Change in volume per atom and distance to the site's neighbours of cobalt-doped crystals

The data cover 10 cobalt-doped crystals. For each one the table gives the change in volume per atom and distance to the site's neighbours. We calculated them with MACE-MPA-0+D3(BJ), using MACE.

```
crystal    crystal structure                      defect  change in volume (%)  mean distance to neighbours (Å)
Y2NiPdBi2                R3m  Co-doped, cell of 24 atoms                 −0.25                           2.7887
ZrPtGe          half-Heusler  Co-doped, cell of 24 atoms                 −1.81                           2.5429
GaInSe2                  R3m  Co-doped, cell of 28 atoms                 −0.96                           2.3863
PtAs2                   Pa-3  Co-doped, cell of 24 atoms                 −1.98                           2.3628
FeSe2                   Pnnm  Co-doped, cell of 24 atoms                  0.90                           2.3597
Ga3InP4                P-43m  Co-doped, cell of 32 atoms                 −2.20                           2.2024
SnO2                P4_2/mnm  Co-doped, cell of 24 atoms                 −2.77                           1.9709
ZnGa2O4               spinel  Co-doped, cell of 28 atoms                 −0.94                           1.9475
LiTaO3                   R3c  Co-doped, cell of 40 atoms                 −1.59                           1.8988
GeO2                P4_12_12  Co-doped, cell of 24 atoms                  3.28                           1.8051
```

Co-doped GeO2 has the largest change in volume per atom in the table, 3.28 %. Co-doped SnO2 has the smallest change in volume per atom, −2.77 %. In this table, the change in volume per atom says little about the distance to the site's neighbours.